Films that contain selenium: calculated mean nearest-neighbour distance and surface energy

Listed below are the calculated mean nearest-neighbour distance and surface energy of 10 films that contain selenium. The calculations were done with Stillinger-Weber in LAMMPS.

\begin{tabular}{lrrrr}
\hline
crystal & crystal structure & film & mean nearest-neighbour distance (Å) & surface energy (J/m²) \\
\hline
Cd2Hg3Te3Se2(010) & Cm & 9.2 Å & 2.6815 & 0.530 \\
HgSe(110) & zinc blende & 13.1 Å & 2.6343 & 0.532 \\
ZnHgTeSe(11-20) & P3m1 & 6.5 Å & 2.5505 & 0.627 \\
CdSe(110) & zinc blende & 10.8 Å & 2.6194 & 0.781 \\
ZnCdSe2(11-20) & R3m & 10.3 Å & 2.4937 & 0.828 \\
Cd2SeS(11-20) & P3m1 & 10.5 Å & 2.5486 & 0.836 \\
Cd5Se2S3(11-20) & R3m & 8.4 Å & 2.5437 & 0.851 \\
ZnCdSeS(11-20) & R3m & 10.0 Å & 2.4409 & 0.851 \\
Zn6TeSe3S2(100) & C2 & 17.9 Å & 2.4138 & 1.004 \\
Zn4SeS3(010) & Cm & 9.6 Å & 2.3637 & 1.101 \\
\hline
\end{tabular}

The mean nearest-neighbour distance is largest for Cd2Hg3Te3Se2(010) (2.6815 Å) and smallest for Zn4SeS3(010) (2.3637 Å). In most cases, a higher surface energy goes together with a smaller mean nearest-neighbour distance. The trend does not hold for CdSe(110) and ZnHgTeSe(11-20). Although CdSe(110) has the higher surface energy of the two (0.781 J/m² against 0.627 J/m²), its mean nearest-neighbour distance is larger than that of ZnHgTeSe(11-20) (2.6194 Å against 2.5505 Å).